This table gives calculated values of the elastic constant C33, elastic constant C13 and density of states near the Fermi level for 10 crystals that contain iridium. All values come from r2SCAN calculations run in the unnamed plane-wave code.

| crystal | C33 (GPa) | C13 (GPa) | DOS within 0.2 eV of the Fermi level (states/eV per atom) |
|---|---|---|---|
| Al3NiPtIr (P4mm) | 237.7 | 187 | 0.294 |
| TiAlIr2 (P4/mmm) | 376.0 | 175 | 0.350 |
| TaAlIr2 (P4/mmm) | 440.9 | 187 | 0.396 |
| LaIrGe (I4_1md) | 198.9 | 102 | 0.441 |
| Ta2IrW (P4/mmm) | 442.8 | 191 | 0.584 |
| TiIr2W (P4/mmm) | 468.9 | 206 | 0.727 |
| TiAlIr (I4mm) | 196.9 | 149 | 0.741 |
| TiAgIr2 (P4/mmm) | 336.0 | 199 | 0.778 |
| Ag2RhIr (P3m1) | 265.2 | 105 | 0.857 |
| Ni2Ir7 (P-31m) | 640.4 | 182 | 1.177 |

- For these crystals, knowing the elastic constant C33 tells you little about the density of states near the Fermi level.
- With 1.177 states/eV per atom, the density of states near the Fermi level of Ni2Ir7 is the highest in this table. The density of states near the Fermi level of Al3NiPtIr, 0.294 states/eV per atom, is the lowest.
- On average, the density of states near the Fermi level is 0.445 states/eV per atom for the 4 crystals that contain aluminium. For the remaining crystals it is 0.761 states/eV per atom.